# Calculated elastic constant C12, mean nearest-neighbour distance and formation energy for crystals of space group P-3m1

Below are calculated elastic constant C12, mean nearest-neighbour distance and formation energy for 14 crystals of space group P-3m1. Method: PBE+D3(BJ), program: unnamed code.

| crystal | C12 (GPa) | mean nearest-neighbour distance (Å) | formation energy (eV/atom) |
|---|---|---|---|
| Zr3HfSe8 | 23.2 | 2.6754 | -1.34 |
| VSnSe4 | 36.8 | 2.6120 | -0.44 |
| Mo2Se3S | 43.7 | 2.4856 | -0.76 |
| In2SeS2 | 27.0 | 2.4980 | -0.35 |
| Bi3Te2O | 57.4 | 2.8566 | -0.32 |
| Nb2SnS6 | 36.6 | 2.5034 | -0.90 |
| Al2SeS2 | 32.5 | 2.2675 | -0.83 |
| ZrTiSe2S2 | 24.1 | 2.5510 | -1.39 |
| TiSnS4 | 32.0 | 2.4982 | -0.95 |
| HfTiSe4 | 22.4 | 2.6082 | -1.21 |
| CaPb3I8 | 8.7 | 3.1745 | -1.19 |
| Ge3Se2S4 | 47.8 | 2.4681 | -0.28 |
| HfSnSe4 | 25.8 | 2.6964 | -0.84 |
| Hf2TiSe6 | 22.0 | 2.6295 | -1.24 |

Formation energy and elastic constant C12 tend to move together here. The crystals with a higher formation energy mostly show a higher elastic constant C12. Compare CaPb3I8 and ZrTiSe2S2: CaPb3I8 has a formation energy of -1.19 eV/atom and ZrTiSe2S2 one of -1.39 eV/atom, so CaPb3I8 has the higher formation energy. Its elastic constant C12 is lower, though: 8.7 GPa for CaPb3I8, 24.1 GPa for ZrTiSe2S2. Of all the crystals here, CaPb3I8 has the lowest elastic constant C12, 8.7 GPa, and Bi3Te2O the highest, 57.4 GPa.